The table lists mean nearest-neighbour distance, formation energy and minimum direct gap for 15 crystals that contain calcium. All values were calculated with r2SCAN in VASP 6.6.1.

| crystal | mean nearest-neighbour distance (Å) | formation energy (eV/atom) | minimum direct gap (eV) |
|---|---|---|---|
| CaGa2Te4 (Cccm) | 2.7403 | -0.814 | 0.8 |
| CaCu2S2 (I4/mmm) | 2.5181 | -1.003 | 1.4 |
| Ca3GeSe4 (Pmmm) | 2.9173 | -1.739 | 1.6 |
| CaPb2TeO6 (Fm-3m) | 2.1437 | -1.757 | 3.1 |
| Ca4CCl4 (I4/mmm) | 2.7256 | -1.768 | 1.1 |
| CaZnBiF (P4/nmm) | 2.5983 | -1.783 | 0.5 |
| CaCo2O4 (spinel) | 1.9712 | -1.836 | 1.8 |
| KCaI3 (P4/mbm) | 3.2301 | -1.902 | 4.3 |
| SrCaSn2O6 (Imm2) | 2.1278 | -2.500 | 2.9 |
| Ca2TiSnO6 (Fm-3m) | 2.1091 | -2.891 | 3.7 |
| CaZrTiPbO6 (F-43m) | 2.1391 | -3.035 | 3.0 |
| SrCaTaGaO6 (I-4) | 2.0897 | -3.059 | 4.7 |
| CaZr2PbO6 (Cmmm) | 2.1876 | -3.145 | 3.4 |
| SrCaHfTiO6 (F-43m) | 2.1294 | -3.552 | 3.0 |
| CaLa2TiO6 (R-3) | 2.0808 | -3.610 | 3.8 |

SrCaTaGaO6 has the largest minimum direct gap in the table, at 4.7 eV. CaZnBiF has the smallest, at 0.5 eV. As a tendency, a larger minimum direct gap goes with a lower formation energy. KCaI3 and SrCaHfTiO6 go against the tendency. The minimum direct gap is larger for KCaI3, at 4.3 eV against 3.0 eV. Its formation energy is still higher, at -1.902 eV/atom against -3.552 eV/atom. The 9 crystals that contain oxygen have a mean minimum direct gap of 3.3 eV. The others average 1.6 eV.